For 8 films that contain tellurium, the table gives the surface energy, ionisation energy and minimum direct gap as calculated with PBEsol in VASP.

\begin{tabular}{lrrrrr}
\hline
crystal & crystal structure & film & surface energy (J/m²) & ionisation energy (eV) & minimum direct gap (eV) \\
\hline
Zn4TeS3(11-20) & P3m1 & 7.8 Å & 0.3 & 5.534 & 2.0 \\
Cd3TeSe2(110) & Cmc2\_1 & 8.7 Å & 0.3 & 5.665 & 1.5 \\
Cd4HgTe4Se(100) & Imm2 & 9.1 Å & 0.2 & 5.291 & 1.2 \\
Ge2TeSe(11-20) & R3m & 6.1 Å & 0.4 & 4.808 & 0.7 \\
InTe(110) & C2/m & 12.4 Å & 0.2 & 5.166 & 0.6 \\
HgTe(10-10) & P3\_121 & 10.4 Å & 0.3 & 4.860 & 0.3 \\
Hg2TeSe(110) & Pmc2\_1 & 11.6 Å & 0.1 & 5.066 & 0.3 \\
TiRuTe(110) & half-Heusler & 8.6 Å & 1.5 & 4.102 & 0.3 \\
\hline
\end{tabular}

Cd3TeSe2(110) tops the table in ionisation energy with 5.665 eV, while TiRuTe(110) is at the bottom with 4.102 eV. In most cases, a crystal with a higher ionisation energy also has a larger minimum direct gap. Hg2TeSe(110) goes against this: its ionisation energy is higher than that of Ge2TeSe(11-20) (5.066 eV against 4.808 eV), yet its minimum direct gap is smaller (0.3 eV against 0.7 eV).